**Table of bulk modulus, density and Debye temperature for crystals of space group Cmcm**

Below are the bulk modulus, density and Debye temperature of 13 crystals of space group Cmcm. They were calculated, not measured. The method was PBEsol, and the program was the unnamed code.

| crystal | bulk modulus (GPa) | density (g/cm³) | elastic Debye temperature (K) |
|---|---|---|---|
| AgBF4 | 31.68 | 3.99 | 182.70 |
| MnSeO4 | 60.27 | 4.21 | 378.44 |
| MgZr2O5 | 150.69 | 4.45 | 515.84 |
| RbAg2I3 | 12.82 | 5.08 | 107.81 |
| BaSr2O3 | 83.04 | 5.66 | 338.69 |
| Zr3AlN | 143.54 | 6.12 | 499.96 |
| ScZnCu | 101.97 | 6.15 | 354.36 |
| Al2Ru | 175.22 | 6.26 | 541.53 |
| SrBiBrO2 | 42.51 | 6.57 | 220.12 |
| ZrSn2 | 93.58 | 8.12 | 300.17 |
| ThAl | 74.49 | 8.32 | 227.37 |
| MgAu2P | 77.31 | 10.41 | 191.78 |
| ThPt | 135.99 | 14.84 | 162.44 |

- Crystals with a higher Debye temperature mostly have a higher bulk modulus as well.
- Compare MnSeO4 with ThPt. MnSeO4 has the higher Debye temperature of the two, 378.44 K against 162.44 K. Its bulk modulus is still lower, 60.27 GPa against 135.99 GPa. This pair is an exception.
- The Debye temperature ranges from 107.81 K for RbAg2I3 to 541.53 K for Al2Ru.
- The mean Debye temperature is 438.66 K for the 3 crystals that contain zirconium. For the rest it is 270.52 K.